### Calculated density of states near the Fermi level and work function of films with (11-20) faces

This page collects calculated density of states near the Fermi level and work function for 10 films with (11-20) faces. The calculations used PBE+D4 as implemented in VASP. All calculations start from structures relaxed with PBEsol.

| crystal | crystal structure | film | DOS within 0.2 eV of the Fermi level (states/eV per atom) | work function (eV) |
|---|---|---|---|---|
| BaSr2La3(11-20) | – | 12 Å, Ba at the surface | 2.08 | 2.3 |
| SrLa(11-20) | – | 12 Å, Sr at the surface | 1.92 | 2.5 |
| Sr2CaLa3(11-20) | – | 12 Å, Ca at the surface | 1.87 | 2.8 |
| NaSr2La3(11-20) | – | 12 Å, Na at the surface | 1.57 | 2.9 |
| ZnCuS2(11-20) | P3m1 | 7.3 Å | 0.48 | 5.8 |
| Ba2Ca3Al5Si5(11-20) | – | 10 Å, Ba at the surface | 0.48 | 3.1 |
| CaAlSi(11-20) | – | 10 Å, Ca at the surface | 0.47 | 4.1 |
| Si3C(11-20) | R3m | 10.0 Å | 0.29 | 4.7 |
| CaAl2Si2(11-20) | P-3m1 | 6.2 Å | 0.27 | 4.2 |
| SrAl2Si2(11-20) | P-3m1 | 6.3 Å | 0.25 | 3.8 |

- There is a general tendency for the density of states near the Fermi level to be lower in crystals where the work function is larger.
- ZnCuS2(11-20) goes against this tendency. Its work function is larger than that of SrAl2Si2(11-20) (5.8 eV against 3.8 eV), yet its density of states near the Fermi level is higher (0.48 states/eV per atom against 0.25 states/eV per atom).
- The mean density of states near the Fermi level is 1.86 states/eV per atom for the 4 crystals that contain lanthanum and 0.37 states/eV per atom for all others.
- BaSr2La3(11-20) has the highest density of states near the Fermi level, at 2.08 states/eV per atom. SrAl2Si2(11-20) has the lowest, at 0.25 states/eV per atom.